Gathered in the table are 15 crystals of space group P4/nmm, together with their band gaps as calculated with VASP 6.6.1 using r2SCAN+D3(BJ). The geometries entering these calculations stem from an earlier relaxation with PBE+D3(BJ). Unlike the other entries, the mean atomic mass is taken from the formula rather than from the calculations.

| crystal | band gap (eV) | mean atomic mass (u) |
|---|---|---|
| Bi2Te | 0.000 | 181.85 |
| Sb2Te | 0.000 | 123.71 |
| Bi2S2O | 1.086 | 99.62 |
| NdIO | 1.620 | 95.71 |
| As2Te | 0.000 | 92.48 |
| SnPbO2 | 0.688 | 89.48 |
| LaBiS2O | 1.104 | 85.60 |
| ZnSe | 1.991 | 72.18 |
| BaPbF4 | 4.613 | 70.09 |
| CdSnO2 | 1.144 | 65.78 |
| BaSnF4 | 3.911 | 55.34 |
| CuSnO2 | 0.000 | 53.56 |
| MgSnO2 | 1.696 | 43.75 |
| CaCdF4 | 2.929 | 38.08 |
| CaGeF4 | 4.638 | 31.45 |

On the whole, the band gap and the mean atomic mass move in opposite directions: where the band gap is larger, the mean atomic mass is usually lower. One departure from the trend concerns NdIO and CuSnO2. Although the band gap of NdIO is larger, at 1.620 eV compared with 0.000 eV, its mean atomic mass is higher, 95.71 u against 53.56 u. Those 4 crystals in the table that contain fluorine show a mean band gap of 4.023 eV, the rest one of 0.848 eV.